# Crystals that contain beryllium: calculated band gaps

For 11 crystals that contain beryllium, the band gaps were calculated with LDA using FLEUR MaX-R8.1, and the results are given below. Before these calculations, all structures had been relaxed with PBE. Mean atomic masses are taken from the formulas, while all other values are calculated.

| crystal | mean atomic mass (u) | band gap (eV) |
|---|---|---|
| BeTe (wurtzite) | 68 | 2.2 |
| BeTe (zinc blende) | 68 | 1.9 |
| Be2TeS (P-4m2) | 44 | 1.5 |
| BeCdSi2P4 (I-4) | 38 | 1.3 |
| LaBeSbO (P4/nmm) | 71 | 0.6 |
| BeCd3Te2Se2 (P3m1) | 95 | 0.2 |
| Ti4Mn2BeOs (P4/mmm) | 63 | 0.0 |
| Ti2MnBe (Heusler) | 40 | 0.0 |
| BeTe (rock salt) | 68 | 0.0 |
| Be2Cu (cubic Laves) | 27 | 0.0 |
| BeTe (NiAs type) | 68 | 0.0 |

The band gap does not follow the mean atomic mass in any clear way here.